Below are maximum atomic spin moment and maximum gap near the Fermi level for 14 point defects in crystals that contain zinc. All numbers come from PBE calculations run in the unnamed plane-wave code.

| crystal | crystal structure | defect | max. spin moment of an atom (μB) | max. gap near the Fermi level (eV) |
|---|---|---|---|---|
| Mg3Zn2O5 | R-3m | Mg vacancy (site 2 of 2), cell of 39 atoms | 0.2 | 2.6 |
| Sc2ZnGeO6 | R3 | 4.17% F | 0.1 | 2.0 |
| MgZnO2 | P3m1 | Zn vacancy, cell of 35 atoms | 0.3 | 2.0 |
| MgZnSi2N4 | P2_1 | Si-on-N antisite (site 2 of 4), cell of 32 atoms | 0.1 | 1.9 |
| ZnAl6SiN8 | Pm | Zn-on-N antisite (site 5 of 6), cell of 32 atoms | 0.1 | 1.4 |
| Zn2GeSnO6 | R3 | Sn vacancy, cell of 39 atoms | 0.3 | 1.4 |
| MgZnCdO3 | P3m1 | Cd vacancy, cell of 23 atoms | 0.2 | 1.3 |
| ZnSiN2 | Pna2_1 | Bi-doped, cell of 32 atoms | 0.2 | 1.2 |
| Mg2ZnSe2S | I-4m2 | 11.1% As | 0.3 | 1.1 |
| Mg2ZnO3 | Immm | 6.67% As | 0.3 | 1.0 |
| Mg2Zn3O5 | Imm2 | Ag-doped, cell of 30 atoms | 0.3 | 0.9 |
| MgZnCd4Te6 | Cm | Sb-doped, cell of 36 atoms | 0.3 | 0.5 |
| MgZn3O4 | Cm | Mn-doped, cell of 32 atoms | 3.8 | 0.5 |
| MgZn2O3 | Cmc2_1 | Ni-doped, cell of 24 atoms | 1.5 | 0.4 |

The maximum gap near the Fermi level ranges from 0.4 eV for Ni-doped MgZn2O3 to 2.6 eV for the Mg vacancy in Mg3Zn2O5. The maximum gap near the Fermi level mostly runs against the maximum atomic spin moment here, with some exceptions. Not every pair fits. The Zn vacancy in MgZnO2 has 0.3 μB for the maximum atomic spin moment and the Cd vacancy in MgZnCdO3 has 0.2 μB, but the maximum gap near the Fermi level of the Zn vacancy in MgZnO2 (2.0 eV) is larger than that of the Cd vacancy in MgZnCdO3 (1.3 eV).